Set: 10 films that contain manganese. Quantities: mean nearest-neighbour distance and surface energy. Source: SevenNet-l3i5 calculations in SevenNet.

| crystal | crystal structure | film | mean nearest-neighbour distance (Å) | surface energy (J/m²) |
|---|---|---|---|---|
| Mn3Sn(0001) | P6_3/mmc | 4.3 Å | 2.5853 | 1.09 |
| YMnSi(100) | P4/nmm | 5.8 Å | 2.5445 | 1.69 |
| Mn2CoIrGe2(11-20) | P-6m2 | 4.1 Å | 2.4863 | 1.52 |
| Mn2FeSn(100) | Ama2 | 6.3 Å | 2.4610 | 1.11 |
| MnCo(11-20) | WC type | 4.9 Å | 2.4243 | 2.57 |
| MnFeNi(11-20) | P3m1 | 3.6 Å | 2.3060 | 2.20 |
| MnFeSeS(11-20) | R3m | 5.2 Å | 2.2524 | 0.30 |
| Li2MnO2(0001) | P-3m1 | 10.5 Å | 2.0381 | 0.49 |
| MgMnMo2N4(11-20) | P-3m1 | 4.3 Å | 1.9805 | 1.80 |
| VMnO4(100) | Cmmm | 9.5 Å | 1.8732 | 0.95 |

The mean nearest-neighbour distance gives no useful guide to the surface energy for these crystals. The surface energy is highest for MnCo(11-20) and lowest for MnFeSeS(11-20). The two values are 2.57 J/m² and 0.30 J/m².